# Calculated density of states near the Fermi level and net spin moment per atom of crystals that contain manganese

Listed below are 8 crystals that contain manganese together with their density of states near the Fermi level and net spin moment per atom, as calculated with PBEsol using GPAW 26.7.0. The mean atomic mass in the table is not a calculated result but follows directly from the chemical formula.

| crystal | DOS within 0.2 eV of the Fermi level (states/eV per atom) | mean atomic mass (u) | net moment per atom (μB) |
|---|---|---|---|
| MnFeNiPt (P4/mmm) | 1.174 | 91.1 | 1.7 |
| MnFe (CsCl type) | 1.095 | 55.4 | 1.5 |
| MnFe6CoPt2 (P4mm) | 0.952 | 83.9 | 1.8 |
| Mn3In2Co3 (P-4m2) | 0.751 | 71.4 | 1.7 |
| MnCrSi2 (Pmn2_1) | 0.738 | 40.8 | 0.3 |
| BaMnSbF (P4/nmm) | 0.647 | 83.3 | 0.9 |
| Ca2ZrMnBi4 (P-4m2) | 0.548 | 132.8 | 0.4 |
| Mn2CuAgAs2 (P-4m2) | 0.304 | 71.9 | 0.0 |

In general, a higher density of states near the Fermi level goes with a larger net spin moment per atom, although the trend is not strict. MnFeNiPt and MnFe6CoPt2 run against this tendency. MnFeNiPt has the higher density of states near the Fermi level of the two (1.174 states/eV per atom and 0.952 states/eV per atom), while its net spin moment per atom is smaller (1.7 μB and 1.8 μB).